We computed density of states near the Fermi level, mean nearest-neighbour distance, surface energy and work function with PBEsol in the unnamed plane-wave code for 9 films with (110) faces that contain indium, and the table gives the results.

| crystal | crystal structure | film | DOS within 0.2 eV of the Fermi level (states/eV per atom) | mean nearest-neighbour distance (Å) | surface energy (J/m²) | work function (eV) |
|---|---|---|---|---|---|---|
| Nb8In(110) | I4/mmm | 20.8 Å | 1.11 | 2.79 | 2.7 | 4.65 |
| V2In(110) | I4/mmm | 4.5 Å | 1.23 | 2.33 | 1.8 | 4.58 |
| Zr3AlIn2(110) | P4/mmm | 8.7 Å | 1.00 | 2.98 | 1.5 | 3.90 |
| ScInPdPt(110) | F-43m | 6.9 Å | 0.55 | 2.72 | 1.3 | 4.24 |
| LiIn2Ru(110) | Heusler | 4.5 Å | 0.62 | 2.71 | 1.0 | 3.97 |
| In2CuAu3(110) | P4mm | 10.0 Å | 0.34 | 2.78 | 0.6 | 4.67 |
| InAu3Sb2(110) | I4/mmm | 5.6 Å | 0.63 | 2.73 | 0.5 | 4.55 |
| In(110) | bcc | 15.8 Å | 0.52 | 3.19 | 0.4 | 4.00 |
| In2Te(110) | C2/m | 12.4 Å | 0.36 | 2.96 | 0.4 | 4.22 |

On the whole, the surface energy follows the density of states near the Fermi level: a crystal with a higher density of states near the Fermi level usually has a higher surface energy. The tendency does not hold for InAu3Sb2(110) and ScInPdPt(110). The density of states near the Fermi level is 0.63 states/eV per atom for InAu3Sb2(110) and 0.55 states/eV per atom for ScInPdPt(110), while the surface energy is 0.5 J/m² and 1.3 J/m² respectively, so the surface energy of InAu3Sb2(110) is lower. A further counterexample: In(110) has a higher density of states near the Fermi level than In2CuAu3(110), 0.52 states/eV per atom compared with 0.34 states/eV per atom, and still its surface energy (0.4 J/m²) is lower than that of In2CuAu3(110) (0.6 J/m²).